## Germanium-doped crystals that contain sulfur and their calculated substitution energy and gap between filled and empty levels

Listed below are the substitution energy and gap between filled and empty levels of 10 germanium-doped crystals that contain sulfur, as calculated using r2SCAN and the VASP 6.6.1 code.

| crystal | crystal structure | defect | substitution energy (eV) | gap between filled and empty levels (eV) |
|---|---|---|---|---|
| KInP2S7 | C2 | Ge-doped, cell of 33 atoms | 1.11 | 0.000 |
| Ga2Ag2TeS3 | C2 | Ge-doped, cell of 32 atoms | 2.01 | 0.000 |
| CuBS2 | I-42d | Ge-doped, cell of 32 atoms | 2.06 | 0.000 |
| Cu2ZnSnS4 | I-4 | Ge-doped, cell of 32 atoms | 2.56 | 0.294 |
| Pb6SeS5 | P2/m | Ge-doped, cell of 24 atoms | 1.17 | 0.728 |
| CdS | wurtzite | Ge-doped, cell of 36 atoms | 1.97 | 0.993 |
| ZnAg2SnS4 | I-4 | Ge-doped, cell of 32 atoms | 0.15 | 1.065 |
| CdAg2SiS4 | Pmn2_1 | Ge-doped, cell of 32 atoms | 1.06 | 1.393 |
| MgCu2SiS4 | Pmn2_1 | Ge-doped, cell of 32 atoms | 1.00 | 1.760 |
| BeAg2SiS4 | I-4 | Ge-doped, cell of 40 atoms | 1.04 | 2.386 |

A similar substitution energy does not imply a similar gap between filled and empty levels, as Ge-doped CdAg2SiS4 (1.06 eV, 1.393 eV) and Ge-doped BeAg2SiS4 (1.04 eV, 2.386 eV) show. The gap between filled and empty levels tends to be smaller where the substitution energy is higher, although the trend is not strict. One departure from the trend involves Ge-doped Cu2ZnSnS4 and Ge-doped KInP2S7: Ge-doped Cu2ZnSnS4 has the higher substitution energy of the two (2.56 eV versus 1.11 eV) but the larger gap between filled and empty levels (0.294 eV versus 0.000 eV). The trend is also broken by Ge-doped BeAg2SiS4 relative to Ge-doped ZnAg2SnS4: despite a higher substitution energy (1.04 eV versus 0.15 eV), Ge-doped BeAg2SiS4 shows a gap between filled and empty levels of 2.386 eV, which is larger than the 1.065 eV of Ge-doped ZnAg2SnS4. For the 3 crystals that contain silicon, the mean gap between filled and empty levels amounts to 1.846 eV. The remaining crystals average 0.440 eV. Defect energies are reported for neutral defects, with the pure elements as the reservoirs for the exchanged atoms.